## Films with (100) faces: work function and density of states near the Fermi level

This table lists work function and density of states near the Fermi level for 11 films with (100) faces. All values were calculated with PBE in SIESTA. Geometries were taken from an LDA relaxation done beforehand.

```
crystal            crystal structure                    film  work function (eV)  DOS within 0.2 eV of the Fermi level (states/eV per atom)
VO2(100)                    P4_2/mnm                   9.1 Å                 5.4                                                      0.649
Co3Pd2PtO6(100)                    –  13 Å, O at the surface                 5.1                                                      0.447
Ti2Ni2SiGe(100)               Pmn2_1                   5.5 Å                 4.2                                                      1.179
Ta2NbAl9(100)                   C2/m                  20.4 Å                 4.1                                                      0.325
Zn3Al8Ga4Pt3(100)                  –  9 Å, Ga at the surface                 3.9                                                      0.352
ZnAl4Pt(100)                       –  9 Å, Al at the surface                 3.9                                                      0.395
ZrTiSi3Ge(100)                    C2                   4.3 Å                 3.8                                                      0.488
TiGe2(100)                      Fddd                   3.7 Å                 3.8                                                      0.663
LaGa3Pd(100)                   I-4m2                   6.3 Å                 3.4                                                      0.585
Nb2W3Mo2(100)                   C2/m                   4.9 Å                 3.4                                                      1.361
HfTi5N6(100)                    C2/m                   4.5 Å                 2.9                                                      0.463
```

Knowing the work function of a crystal here says little about its density of states near the Fermi level.